### Computed values: minimum direct gap, effective hole mass and density of crystals that contain sulfur

The table covers 6 crystals that contain sulfur. Its columns give the minimum direct gap, effective hole mass and density, computed with r2SCAN-L in VASP 6.6.1.

```
crystal     structure  minimum direct gap (eV)  hole mass (mₑ)  density (g/cm³)
Mg2ScCuS4       I-42m                     2.26           2.134            2.738
GeS2         P4_12_12                     2.35           0.912            3.197
ZnBeS2          I-42d                     3.45           0.680            3.422
MgHgS2          I-42d                     1.50           0.586            4.935
Zn4CdSe3S2      I-4m2                     1.52           0.334            4.952
Zn3TeS2          P3m1                     0.58           0.301            4.781
```

The density ranges from 2.738 g/cm³ for Mg2ScCuS4 to 4.952 g/cm³ for Zn4CdSe3S2. Crystals with a higher density tend to have a smaller effective hole mass. The rule is not strict. MgHgS2 is an exception. Its density is higher than that of Zn3TeS2 (4.935 g/cm³ against 4.781 g/cm³). Yet its effective hole mass is larger: 0.586 mₑ against 0.301 mₑ.